**Calculated band gap and effective hole mass of crystals of space group P-4m2**

The table below gives calculated band gap and effective hole mass for 6 crystals of space group P-4m2, obtained with TASK as implemented in GPAW 26.7.0. Before these calculations, all geometries had been optimised using r2SCAN. The mean atomic mass is not a calculated result. It follows directly from the chemical formula.

```
crystal     band gap (eV)  mean atomic mass (u)  hole mass (mₑ)
GaBN2                 4.2                 27.14             0.5
ScInN2                2.2                 46.95             1.2
GaBAs2                1.1                 57.59             0.2
Be4Te3Se              3.1                 62.23             0.3
GaBSb2                0.3                 81.01             0.1
Al2GaInSb4            1.2                 90.69             0.2
```

As a rule, though not without exception, a larger band gap is accompanied by a larger effective hole mass in this set. GaBN2 and ScInN2 go against this tendency. The band gap of GaBN2 is larger (4.2 eV compared with 2.2 eV), but its effective hole mass, at 0.5 mₑ, is smaller than the 1.2 mₑ of ScInN2. Of the crystals listed, GaBSb2 has the smallest effective hole mass (0.1 mₑ) and ScInN2 the largest (1.2 mₑ).